## A table of antimony vacancies with their maximum shift of a host atom and outward shift of the neighbours

For 6 antimony vacancies, the maximum shift of a host atom and outward shift of the neighbours were calculated with PBE+D3(BJ), using Quantum ESPRESSO, and are collected in the table that follows.

```
crystal,crystal structure,defect,max. shift of a host atom (Å),mean outward shift of neighbours (Å)
SbOF,Pnma,"Sb vacancy, cell of 23 atoms",1.025,0.258
AlCuSb2Te5,P3m1,"Sb vacancy (site 1 of 2), cell of 35 atoms",0.198,-0.092
BiSb3Te6,R3m,"Sb vacancy (site 2 of 3), cell of 29 atoms",0.177,-0.042
Bi2SbTe3,P3m1,"Sb vacancy (site 2 of 2), cell of 35 atoms",0.165,-0.060
Sb2Te3,R-3m,"Sb vacancy, cell of 34 atoms",0.145,-0.066
Sb2Se3,R-3m,"Sb vacancy, cell of 34 atoms",0.123,-0.003
```

No consistent connection between the maximum shift of a host atom and the outward shift of the neighbours can be discerned in these data. The largest maximum shift of a host atom in the table belongs to the Sb vacancy in SbOF (1.025 Å), the smallest to the Sb vacancy in Sb2Se3 (0.123 Å).